# Computed maximum gap near the Fermi level and maximum atomic spin moment of silicon-doped crystals

This table gives the maximum gap near the Fermi level and maximum atomic spin moment of 10 silicon-doped crystals. The values come from HSE06 calculations run in VASP. The structures used here come from an earlier relaxation with r2SCAN.

| crystal | crystal structure | defect | max. gap near the Fermi level (eV) | max. spin moment of an atom (μB) |
|---|---|---|---|---|
| SrO | rock salt | Si-doped, cell of 32 atoms | 1.238 | 0.51 |
| SrTiO3 | cubic perovskite | Si-doped, cell of 40 atoms | 3.280 | 0.49 |
| BeS | zinc blende | Si-doped, cell of 54 atoms | 1.463 | 0.43 |
| Al5GaN6 | P31m | Si-doped, cell of 36 atoms | 2.053 | 0.23 |
| P | – | Si-doped, sheet, cell of 32 atoms | 1.569 | 0.22 |
| PtS | P4_2/mmc | Si-doped, cell of 32 atoms | 0.648 | 0.18 |
| K3Ag3As2 | R-3m | Si-doped, cell of 32 atoms | 0.594 | 0.17 |
| Al5SbAs2P2 | Imm2 | Si-doped, cell of 30 atoms | 1.163 | 0.14 |
| LiZnPS4 | I-4 | Si-doped, cell of 35 atoms | 3.699 | 0.13 |
| MgSnP2S6 | – | Si-doped, sheet, cell of 30 atoms | 2.114 | 0.06 |

In this table, the maximum atomic spin moment does not follow the maximum gap near the Fermi level in any clear way. The maximum atomic spin moment ranges from 0.06 μB for Si-doped MgSnP2S6 to 0.51 μB for Si-doped SrO.